The table below lists the degree of spin polarisation near the Fermi level, net spin moment per atom and density of states near the Fermi level of 8 crystals that contain palladium, calculated at the PBE level with Quantum ESPRESSO 7.5.

```
crystal,degree of spin polarisation (%),net moment per atom (μB),DOS within 0.2 eV of the Fermi level (states/eV per atom)
Fe2Ni3Pd2Ru (Pmm2),11.8,1.2,1.010
Fe3Co2Pd5 (C2/m),68.0,1.5,0.892
MnFePd5Pt (Pmmm),13.1,1.1,0.754
ScCoPd (Imma),37.9,0.4,0.890
Ni4Pd (Immm),80.3,0.6,1.700
CoPd (Fd-3m),73.3,1.1,1.132
Fe2CoPd (P-6m2),75.0,1.9,1.280
MnCoCuPd (Pmm2),60.9,1.5,0.796
```

- Among the crystals in the table, Ni4Pd has the highest density of states near the Fermi level (1.700 states/eV per atom), whereas MnFePd5Pt has the lowest (0.754 states/eV per atom).
- Across the table, the density of states near the Fermi level generally follows the degree of spin polarisation near the Fermi level: where the degree of spin polarisation near the Fermi level is higher, the density of states near the Fermi level is usually higher too.
- This trend does not hold for every pair, however. Of MnCoCuPd and Fe2Ni3Pd2Ru, MnCoCuPd has the higher degree of spin polarisation near the Fermi level (60.9 % against 11.8 %), yet its density of states near the Fermi level (0.796 states/eV per atom) is lower than that of Fe2Ni3Pd2Ru (1.010 states/eV per atom).